Data brief: bulk modulus and formation energy of crystals of space group P3m1

For 9 crystals of space group P3m1, the bulk modulus and formation energy were calculated with LDA using SIESTA. The results are tabulated below.

| crystal | bulk modulus (GPa) | formation energy (eV/atom) |
|---|---|---|
| CdAu3Sn | 128.5 | -0.075 |
| CuAgI2 | 46.3 | -0.351 |
| NaLi5Sb2 | 29.6 | -0.632 |
| ZnCdHgTe3 | 55.9 | -0.172 |
| Cd2HgSeS2 | 65.5 | -0.530 |
| MgHg2AsP | 71.2 | -0.109 |
| Mg2PI | 29.4 | -0.745 |
| Zn2PBr | 46.5 | -0.373 |
| GaInSb2 | 49.8 | -0.081 |

- Where the bulk modulus was higher, the formation energy was usually higher too.
- An exception appeared between Cd2HgSeS2 and CuAgI2. The bulk modulus was 65.5 GPa for Cd2HgSeS2 and 46.3 GPa for CuAgI2, but the formation energy was -0.530 eV/atom and -0.351 eV/atom, so the formation energy of Cd2HgSeS2 was lower.
- CdAu3Sn had the highest formation energy, at -0.075 eV/atom, and Mg2PI the lowest, at -0.745 eV/atom.